Maximum atomic spin moment and maximum shift of a host atom for a set of point defects in crystals that contain sulfur

The table covers 15 point defects in crystals that contain sulfur. Their maximum atomic spin moment and maximum shift of a host atom were not measured but calculated, using PBE+D3(BJ) as implemented in VASP.

```
crystal    crystal structure                                                                                         defect  max. spin moment of an atom (μB)  max. shift of a host atom (Å)
W3MoSe3S5               P3m1                                               Se-on-W antisite (site 2 of 3), cell of 36 atoms                              0.03                           0.20
HfS2               CdI2 type                       H interstitial, +3% biaxial strain in the (0001) plane, cell of 28 atoms                              0.08                           0.14
TiMoTeS3                P3m1                                                            Te-on-Mo antisite, cell of 24 atoms                              0.12                           0.29
NiPS3                   C2/m                                                             S-on-Ni antisite, cell of 30 atoms                              1.10                           0.56
VMoS4                  P-6m2                                                               V interstitial, cell of 25 atoms                              1.22                           0.12
TiWTe2S2               P-6m2                                                             W-on-Ti antisite, cell of 24 atoms                              0.60                           0.03
Sn2SeS3                   Pm                                            Sn vacancy (next to 5 S and 1 Se), cell of 23 atoms                              0.29                           0.71
CeZrS2O2                 R3m                                                     S vacancy (next to 3 Ce), cell of 23 atoms                              0.53                           0.05
VWSe2S2                P-6m2                                                                    W vacancy, cell of 23 atoms                              0.59                           0.05
NbVW2S8                 P3m1                                                      S vacancy (site 1 of 8), cell of 35 atoms                              0.79                           0.03
WS2                 P6_3/mmc                          W vacancy, −1.5% biaxial strain in the (0001) plane, cell of 23 atoms                              0.00                           0.07
VMoSe2S2               P-6m2                                                               H interstitial, cell of 25 atoms                              0.00                           0.20
PtSnS4                  P2/m                                                                   Sn vacancy, cell of 23 atoms                              0.25                           0.58
Al2SeS                 P-6m2  Al vacancy (next to 1 Al and 3 S), +1.5% biaxial strain in the (0001) plane, cell of 31 atoms                              0.07                           0.92
WSeS                   P-6m2                                                     W vacancy (next to 6 Se), cell of 23 atoms                              0.00                           0.09
```

Averaged over the 4 crystals that contain vanadium, the maximum atomic spin moment was 0.65 μB. For the remaining crystals the mean was 0.28 μB. The maximum shift of a host atom and the maximum atomic spin moment showed no clear relation in this table.